Calculation of density and minimum optical phonon frequency for crystals that contain nitrogen

For 9 crystals that contain nitrogen, the density and minimum optical phonon frequency were calculated with vdW-DF-C09 using SIESTA 5.4.2, and the values are given below. The mean atomic mass is included for reference and follows from the formula rather than from the calculations.

| crystal | structure | density (g/cm³) | mean atomic mass (u) | min. optical phonon at Γ (cm⁻¹) |
|---|---|---|---|---|
| B2PN | P-6m2 | 2.3 | 16.7 | -300 |
| AlBPN | P-6m2 | 2.4 | 20.7 | 54 |
| B2AsN | P-6m2 | 3.6 | 27.6 | -307 |
| MgGeN2 | R-3m | 5.3 | 31.2 | 221 |
| AlBAsN | P-6m2 | 3.5 | 31.7 | -160 |
| V2CN | P4/mmm | 6.1 | 32.0 | 200 |
| B2SbN | P-6m2 | 4.4 | 39.3 | -363 |
| AlBSbN | P-6m2 | 4.4 | 43.4 | -277 |
| HfMo3N4 | Cmmm | 10.4 | 65.3 | -291 |

The minimum optical phonon frequency ranges from -363 cm⁻¹ for B2SbN to 221 cm⁻¹ for MgGeN2. The values show no evident connection between the density and the minimum optical phonon frequency. A steady fall of the minimum optical phonon frequency is found down the group in the series AlBPN 54 cm⁻¹, AlBAsN -160 cm⁻¹, AlBSbN -277 cm⁻¹. The phonon frequencies are tabulated with imaginary frequencies given a negative sign. An imaginary frequency signals that the structure, as set up, is not stable.